Change in volume per atom, distance to the site's neighbours and density of states near the Fermi level of point defects in crystals that contain boron

This memo covers 8 point defects in crystals that contain boron. Their change in volume per atom, distance to the site's neighbours and density of states near the Fermi level come from r2SCAN calculations run in GPAW and are given in the table that follows.

```
crystal,crystal structure,defect,change in volume (%),mean distance to neighbours (Å),DOS within 0.4 eV of the Fermi level (states/eV per atom)
Cr2AlB2,Cmmm,25% V,2.33,2.19,0.66
RuRe2B2,P4/mbm,25% W,0.98,2.65,0.50
MoB2,P6_3/mmc,12.5% C,-0.80,1.70,0.41
VB2,P6/mmm,25% W,3.26,2.33,0.39
WB2,P6_3/mmc,12.5% O,5.08,1.95,0.32
TaB2,P6/mmm,12.5% Nb,0.12,2.44,0.30
AlBPN,Pmm2,25% C,1.45,1.67,0.12
AlB2,P6/mmm,"Cu-doped, cell of 24 atoms",-0.26,2.39,0.12
```

The change in volume per atom spans a range from −0.80 % for MoB2 with 12.5% C up to 5.08 % for WB2 with 12.5% O. No clear trend links distance to the site's neighbours to change in volume per atom in this set of crystals.